Table of minimum direct gaps for crystals that contain tin

The following table gathers 17 crystals that contain tin, together with their minimum direct gaps as calculated at the LDA level in VASP. All calculations start from structures that were relaxed with PBE in a previous step. The column with the mean atomic mass is derived from the formula and does not come from the calculations.

```
crystal	structure	minimum direct gap (eV)	mean atomic mass (u)
MgSnO3	R-3	2.7	38.20
Li2ZnSnS4	I-42m	1.5	40.78
ZrSnO4	P-4m2	1.8	45.66
SrCaSn2O6	P4/mmm	2.1	46.11
HfSiGe3SnN8	Pm	1.4	46.80
K2SrSnCl6	P4/mmm	1.6	49.72
MgSn2O3	P2_1/m	1.1	51.62
Ti2SnPbO6	P4/mmm	1.2	51.76
HfSn3O8	Pm	2.1	55.22
WSn3O8	P2	1.1	55.66
Si7Ge8Sn	Cm	0.3	56.02
HfSnO4	Pmmn	1.7	60.20
SrSn2PbO6	P4/mmm	1.8	62.82
GeSnS2	Cm	0.3	63.86
SnC	P6_3mc	0.7	65.36
Sn2SeS	Pmn2_1	0.9	87.11
SnPbTeS	R3m	0.2	121.39
```

Crystals with a larger minimum direct gap tend to have a lower mean atomic mass. Not every pair follows the trend. Compare SrSn2PbO6 and MgSn2O3: the minimum direct gap is 1.8 eV for SrSn2PbO6 and 1.1 eV for MgSn2O3, while the mean atomic mass is 62.82 u and 51.62 u, so here the mean atomic mass is higher for the crystal whose minimum direct gap is larger. Another counterexample is found in HfSn3O8 and Li2ZnSnS4, since HfSn3O8 has the larger minimum direct gap of the two (2.1 eV, compared with 1.5 eV for Li2ZnSnS4) and yet its mean atomic mass, 55.22 u, is higher than the 40.78 u of Li2ZnSnS4.